We report the effective hole mass and minimum direct gap of 13 crystals of four elements. The values were obtained from r2SCAN+D3(BJ) calculations in GPAW.

```
crystal       structure  hole mass (mₑ)  minimum direct gap (eV)
BiSbTe2Se        P2_1/m            0.14                     0.36
Ga2In6Te3Se5         Pm            0.21                     0.59
AlB3PN3            P3m1            0.25                     0.96
Sb4Te4SeS            Cm            0.27                     0.56
Al3GaAs2P2         P3m1            0.28                     1.90
BiSbTeSe2           R3m            0.30                     0.78
Zr2Sn2SeS7         P3m1            0.34                     1.39
Mg2In2Te2Se3      P-3m1            0.37                     1.87
Ga4In2Se3S3          Cm            0.37                     1.41
W3MoTeS7             Cm            0.78                     1.64
W2Mo2Se5S3           Cm            0.82                     1.41
AlCdS2Cl           P2/m            0.85                     2.15
WMo3Se4S4          P3m1            0.96                     0.98
```

The minimum direct gap mostly increases with the effective hole mass, so a larger effective hole mass usually means a larger minimum direct gap. The tendency does not hold for WMo3Se4S4 and Al3GaAs2P2. Although WMo3Se4S4 has a larger effective hole mass, 0.96 mₑ compared with 0.28 mₑ, its minimum direct gap of 0.98 eV is smaller than the 1.90 eV of Al3GaAs2P2. The effective hole mass is largest for WMo3Se4S4 and smallest for BiSbTe2Se.